**Results for films with (110) faces that contain molybdenum: surface energy and mean nearest-neighbour distance**

Listed below are the surface energy and mean nearest-neighbour distance of 11 films with (110) faces that contain molybdenum, each of them calculated at the MACE-MPA-0 level with MACE.

| crystal | crystal structure | film | surface energy (J/m²) | mean nearest-neighbour distance (Å) |
|---|---|---|---|---|
| TaWMo(110) | I4mm | 6.7 Å | 2.97 | 2.708 |
| Ti2AlMo(110) | Heusler | 8.9 Å | 1.96 | 2.667 |
| TaMo2(110) | Fmmm | 6.6 Å | 3.19 | 2.640 |
| MoSiGe(110) | I4mm | 9.2 Å | 1.55 | 2.588 |
| MnAl2Mo3(110) | P4mm | 8.7 Å | 2.13 | 2.562 |
| WMoSi4(110) | C2/m | 8.9 Å | 2.31 | 2.545 |
| Ni2Mo(110) | Immm | 4.2 Å | 1.98 | 2.495 |
| TiMoSi4(110) | F222 | 8.2 Å | 2.38 | 2.487 |
| Ta3Co2Mo(110) | Fmm2 | 8.6 Å | 2.58 | 2.479 |
| TiMoN(110) | I4_1md | 7.4 Å | 2.41 | 2.006 |
| MoB4(110) | Immm | 10.1 Å | 2.15 | 1.867 |

In this table, the surface energy and the mean nearest-neighbour distance do not appear to be related in any clear way. Of all the crystals listed, TaMo2(110) shows the highest surface energy (3.19 J/m²), while the lowest surface energy belongs to MoSiGe(110) (1.55 J/m²). A close match in surface energy does not guarantee a similar mean nearest-neighbour distance: MnAl2Mo3(110) and MoB4(110), with 2.13 J/m² and 2.15 J/m², have a mean nearest-neighbour distance of 2.562 Å and 1.867 Å respectively.